## Crystals of space group P3m1 that contain arsenic: calculated formation energy, lattice parameter a and band gap

The table that follows reports the formation energy, lattice parameter a and band gap of 8 crystals of space group P3m1 that contain arsenic, each calculated with PBEsol+D3 in GPAW 26.7.0.

| crystal | formation energy (eV/atom) | a (Å) | band gap (eV) |
|---|---|---|---|
| Al6AsP5 | -0.543 | 3.87 | 1.50 |
| Ga3AsP2 | -0.355 | 3.90 | 1.22 |
| Ga6AsP5 | -0.363 | 3.87 | 1.02 |
| Al3Sb2As | -0.181 | 4.22 | 0.49 |
| MgGeAs2 | -0.119 | 4.09 | 0.00 |
| MgSiAs2 | -0.123 | 3.99 | 0.00 |
| MgSnAs2 | -0.220 | 4.25 | 0.00 |
| MgPbAs2 | -0.082 | 4.33 | 0.00 |

There is a broad tendency for the band gap to be smaller in crystals whose formation energy is higher. Compare Ga3AsP2 with Ga6AsP5. The formation energy is higher for Ga3AsP2 (-0.355 eV/atom against -0.363 eV/atom), but the band gap of Ga3AsP2 is larger (1.22 eV against 1.02 eV).